# Films with (001) faces: electron affinity, ionisation energy and band gap

This table holds electron affinity, ionisation energy and band gap of 19 films with (001) faces. None of it is measured. I calculated everything with LDA in GPAW 26.7.0.

| crystal | crystal structure | film | electron affinity (eV) | ionisation energy (eV) | band gap (eV) |
|---|---|---|---|---|---|
| Ba2SnO4(001) | – | 13 Å, Ba at the surface | 1.396 | 4.1 | 2.67 |
| SrS(001) | – | 9 Å, Sr at the surface | 2.414 | 4.7 | 2.31 |
| HfO2(001) | rutile | 6.4 Å | 2.558 | 6.8 | 4.20 |
| MgCdO2(001) | – | 8 Å, Cd at the surface | 3.068 | 3.3 | 0.19 |
| Sc2AlN3(001) | Cmcm | 8.7 Å | 3.320 | 3.9 | 0.55 |
| ZrHfO4(001) | P2_1/c | 10.7 Å | 3.342 | 6.8 | 3.51 |
| MgSiO3(001) | Pnma | 9.5 Å | 3.398 | 7.0 | 3.60 |
| PbS(001) | – | 15 Å, Pb at the surface | 3.889 | 4.4 | 0.54 |
| Al2O3(001) | C2/m | 10.9 Å | 3.963 | 6.9 | 2.93 |
| SiGe(001) | Pmma | 16.5 Å, H-capped | 4.008 | 4.7 | 0.67 |
| Ta2O5(001) | C2/m | 6.9 Å | 4.181 | 6.7 | 2.54 |
| Sn2Pb3S5(001) | – | 15 Å, Sn at the surface | 4.272 | 4.7 | 0.46 |
| Mg2SO(001) | – | 8 Å, S at the surface | 4.275 | 4.7 | 0.40 |
| SiO2(001) | P4_32_12 | 15.5 Å | 4.352 | 8.2 | 3.80 |
| Si5S2O8(001) | – | 9 Å, S at the surface | 4.437 | 7.2 | 2.76 |
| Si5Se2O8(001) | – | 9 Å, Se at the surface | 4.462 | 6.7 | 2.19 |
| Fe3Se2S4(001) | – | 8 Å, Se at the surface | 4.682 | 5.0 | 0.29 |
| TiO2(001) | I4_1/amd | 14.2 Å | 5.104 | 6.5 | 1.39 |
| Hf3TiO8(001) | Immm | 10.0 Å | 5.604 | 7.1 | 1.53 |

The ionisation energy ranges from 3.3 eV for MgCdO2(001) to 8.2 eV for SiO2(001). A higher ionisation energy tends to go with a larger band gap, though not in every case. Compare Fe3Se2S4(001) and Ba2SnO4(001). The ionisation energy of Fe3Se2S4(001) is higher (5.0 eV against 4.1 eV), but its band gap, 0.29 eV, is smaller than that of Ba2SnO4(001), 2.67 eV. The tendency fails likewise for Si5S2O8(001) and HfO2(001). Of the two, Si5S2O8(001) has the higher ionisation energy (7.2 eV versus 6.8 eV), but its band gap is smaller, at 2.76 eV versus 4.20 eV. Crystals that contain oxygen (13 of them) show a mean ionisation energy of 6.3 eV. The others show 4.6 eV. For HfO2(001) and Si5Se2O8(001) the ionisation energy is almost equal (6.8 eV, 6.7 eV). Their band gaps differ clearly, 4.20 eV and 2.19 eV.